### Computed volume per atom and density of crystals that contain palladium

For 8 crystals that contain palladium, the table gives the volume per atom and density that the unnamed code yields at the PBEsol level. We derive the mean atomic mass from the formula, not from the calculations.

| crystal | structure | volume per atom (Å³) | density (g/cm³) | mean atomic mass (u) |
|---|---|---|---|---|
| FePdPb4 | I422 | 22.28 | 12.3 | 165 |
| PdPt7Si7Ge | Pm | 15.01 | 12.0 | 109 |
| PdIr3Si3Ge | Pm | 14.53 | 12.0 | 105 |
| Ni4Pd3Pt4Si5 | Pm | 13.54 | 11.3 | 92 |
| LuInPd | P-62m | 20.29 | 10.8 | 132 |
| Pd2SnBi | P-6m2 | 20.89 | 10.7 | 135 |
| CoPdGe2 | Pmc2_1 | 14.17 | 9.1 | 78 |
| Pd3PtSe8 | R-3 | 19.28 | 8.2 | 96 |

At 22.28 Å³, the volume per atom of FePdPb4 exceeds that of every other crystal here, and at 13.54 Å³, the volume per atom of Ni4Pd3Pt4Si5 falls below all the rest. Where the volume per atom is larger, the mean atomic mass is usually higher too. CoPdGe2 and Ni4Pd3Pt4Si5 run against this tendency: CoPdGe2 has the larger volume per atom of the two (14.17 Å³ against 13.54 Å³), yet its mean atomic mass, 78 u, is lower than that of Ni4Pd3Pt4Si5, 92 u.